# Table: elastic constant C44, product of resistivity and mean free path, maximum zone-centre phonon frequency without LO shift and Drude plasma energy, crystals of space group F-43m

Calculated elastic constant C44, product of resistivity and mean free path, maximum zone-centre phonon frequency without LO shift and Drude plasma energy for 18 crystals of space group F-43m (PBEsol, the unnamed code).

<table>
<tr><th>crystal</th><th>C44 (GPa)</th><th>resistivity × mean free path (×10⁻¹⁶ Ω m²)</th><th>max. phonon at Γ, no LO shift (cm⁻¹)</th><th>Drude plasma energy (eV)</th></tr>
<tr><td>TaAgPtRu</td><td>127</td><td>34.009</td><td>204</td><td>2.9</td></tr>
<tr><td>TiVIrMo</td><td>99</td><td>22.968</td><td>277</td><td>3.2</td></tr>
<tr><td>TiAlCuW</td><td>67</td><td>18.365</td><td>297</td><td>2.5</td></tr>
<tr><td>AlCu2Ru</td><td>119</td><td>13.214</td><td>315</td><td>4.7</td></tr>
<tr><td>TiIrWMo</td><td>122</td><td>10.696</td><td>248</td><td>4.4</td></tr>
<tr><td>TiCu4Ag</td><td>79</td><td>10.313</td><td>367</td><td>3.6</td></tr>
<tr><td>TiAgPtRu</td><td>94</td><td>10.131</td><td>200</td><td>4.1</td></tr>
<tr><td>AlCuWMo</td><td>101</td><td>9.220</td><td>297</td><td>5.4</td></tr>
<tr><td>InCu4Ag</td><td>54</td><td>9.201</td><td>319</td><td>6.9</td></tr>
<tr><td>ZrTiIrMo</td><td>73</td><td>8.006</td><td>249</td><td>5.1</td></tr>
<tr><td>AlAgPtRu</td><td>94</td><td>7.925</td><td>255</td><td>4.9</td></tr>
<tr><td>TiAlIrW</td><td>115</td><td>7.796</td><td>322</td><td>4.9</td></tr>
<tr><td>NbNiWMo</td><td>99</td><td>7.414</td><td>228</td><td>4.9</td></tr>
<tr><td>TiNbRuMo</td><td>79</td><td>7.403</td><td>267</td><td>5.8</td></tr>
<tr><td>NbWMo2</td><td>99</td><td>7.399</td><td>248</td><td>7.5</td></tr>
<tr><td>InNiCu2</td><td>81</td><td>7.123</td><td>218</td><td>7.6</td></tr>
<tr><td>TiAlRuW</td><td>93</td><td>7.012</td><td>330</td><td>5.3</td></tr>
<tr><td>TiNbMo2</td><td>45</td><td>5.205</td><td>274</td><td>7.7</td></tr>
</table>

No clear trend links the elastic constant C44 to the maximum zone-centre phonon frequency without LO shift here. Taking only the 3 crystals that contain platinum gives a mean maximum zone-centre phonon frequency without LO shift of 220 cm⁻¹. All other entries give 284 cm⁻¹.